Calculated values (r2SCAN, VASP) of the density and band gap are listed for 8 crystals that contain aluminium.

```
crystal            density (g/cm³)  band gap (eV)
Al4GaCo5 (P4/mmm)              7.0            0.0
AlTlCO (P6_3mc)                8.0            0.0
Ti2AlGa (Cmmm)                 5.1            0.0
Ta3AlCN3 (Pmm2)               12.5            0.0
TiNbAl5W (P4/mmm)              6.1            0.0
AlGaInSb3 (P1)                 5.1            0.7
Al12SbAs2P9 (Cm)               2.8            1.3
Sc5Al3N8 (P3m1)                3.6            1.8
```

Density and band gap mostly run opposite: a higher density usually means a smaller band gap. Counterexample: Sc5Al3N8 and Al12SbAs2P9. Density: 3.6 g/cm³ and 2.8 g/cm³. Band gap: 1.8 eV and 1.3 eV. So Sc5Al3N8 has the higher density and yet the larger band gap. Density: maximum 12.5 g/cm³ (Ta3AlCN3), minimum 2.8 g/cm³ (Al12SbAs2P9).